Here we compare 7 point defects in crystals that contain tellurium. For each one the table gives the distance to the site's neighbours, change in volume per atom and maximum atomic spin moment. The values come from rev-vdW-DF2 calculations in VASP.

| crystal | crystal structure | defect | mean distance to neighbours (Å) | change in volume (%) | max. spin moment of an atom (μB) |
|---|---|---|---|---|---|
| VMoTe4 | P-6m2 | 25% Sb | 2.7973 | −3.470 | 0.7 |
| Ge2Sb2Te5 | P-3m1 | 25% Ti | 2.8877 | −3.217 | 0.9 |
| TaWTe4 | P-6m2 | V-doped, cell of 24 atoms | 2.7503 | −0.514 | 1.2 |
| IrTe6I3 | R-3c | Fe-doped, cell of 40 atoms | 2.6435 | −0.430 | 1.2 |
| MoTe2 | R3m | 8.33% Fe | 2.6169 | −0.329 | 1.4 |
| WMoTe2Se2 | P-6m2 | Fe-doped, cell of 24 atoms | 2.5044 | −0.237 | 2.0 |
| MnBi2Te2S2 | R3m | 25% Sn | 2.9089 | −2.316 | 4.1 |

Crystals with a larger change in volume per atom mostly have a smaller distance to the site's neighbours. VMoTe4 with 25% Sb has a change in volume per atom of −3.470 % and a distance to the site's neighbours of 2.7973 Å. MnBi2Te2S2 with 25% Sn has a larger change in volume per atom, −2.316 %. Its distance to the site's neighbours, 2.9089 Å, is nonetheless larger. This pair goes against the trend. The distance to the site's neighbours ranges from 2.5044 Å for Fe-doped WMoTe2Se2 to 2.9089 Å for MnBi2Te2S2 with 25% Sn. Group the crystals. Those that contain molybdenum (3 of them) average 2.6395 Å in distance to the site's neighbours. The remaining ones average 2.7976 Å.